### Mean nearest-neighbour distance and formation energy across crystals of space group I-4m2

The table lists mean nearest-neighbour distance and formation energy for 7 crystals of space group I-4m2. All values were calculated with SevenNet-0 in SevenNet 0.13.0.

| crystal | mean nearest-neighbour distance (Å) | formation energy (eV/atom) |
|---|---|---|
| AlIn6As7 | 2.6405 | −0.261 |
| ZrHfTi2O8 | 1.8673 | −3.187 |
| NbGaO4 | 2.0053 | −2.201 |
| HfSiO4 | 1.8461 | −2.915 |
| HfNiRuSi2 | 2.4476 | −0.774 |
| YTaSi2O8 | 1.7335 | −2.960 |
| Au2PdPbO4 | 2.2215 | −0.161 |

Where the formation energy is higher, the mean nearest-neighbour distance is mostly larger too. HfSiO4 breaks the tendency. With −2.915 eV/atom, its formation energy is higher than the −3.187 eV/atom of ZrHfTi2O8. Its mean nearest-neighbour distance of 1.8461 Å is smaller than the 1.8673 Å of ZrHfTi2O8. AlIn6As7 has the largest mean nearest-neighbour distance in the table, 2.6405 Å. YTaSi2O8 has the smallest mean nearest-neighbour distance, 1.7335 Å.